We calculate the mean nearest-neighbour distances of 13 crystals that contain zinc. We use LDA and run the calculations in CP2K. The table below shows the results. The formula fixes the mean atomic mass. The calculations do not produce it.

| crystal | mean nearest-neighbour distance (Å) | mean atomic mass (u) |
|---|---|---|
| ZnCdGe2P4 (I-4) | 2.337 | 55.87 |
| Zn3InSe3S (P4/mmm) | 2.630 | 72.49 |
| Zn5CdS5O (P3m1) | 2.231 | 51.30 |
| ZnAg (WC type) | 2.697 | 86.62 |
| Zn2In2Se3S (P4/mmm) | 2.721 | 78.67 |
| Mg2ZnO3 (P-3m1) | 2.097 | 27.00 |
| ZnBi (Pbca) | 2.643 | 137.18 |
| Mg3Zn2O5 (R-3m) | 2.100 | 28.37 |
| Zn3CdSe3S (R3m) | 2.388 | 72.19 |
| ZnAlGaSe4 (I-4) | 2.398 | 68.28 |
| Zn2CdS3 (Imm2) | 2.332 | 56.56 |
| ZnSnSeS (R3m) | 2.493 | 73.78 |
| ZnIn2GeO6 (P-6m2) | 1.946 | 46.36 |

The mean nearest-neighbour distance ranges from 1.946 Å for ZnIn2GeO6 to 2.721 Å for Zn2In2Se3S. The table shows a trend. The mean nearest-neighbour distance is usually larger in crystals whose mean atomic mass is higher. An exception is ZnBi against Zn2In2Se3S: ZnBi has the higher mean atomic mass of the two (137.18 u against 78.67 u), yet its mean nearest-neighbour distance of 2.643 Å is smaller than that of Zn2In2Se3S (2.721 Å).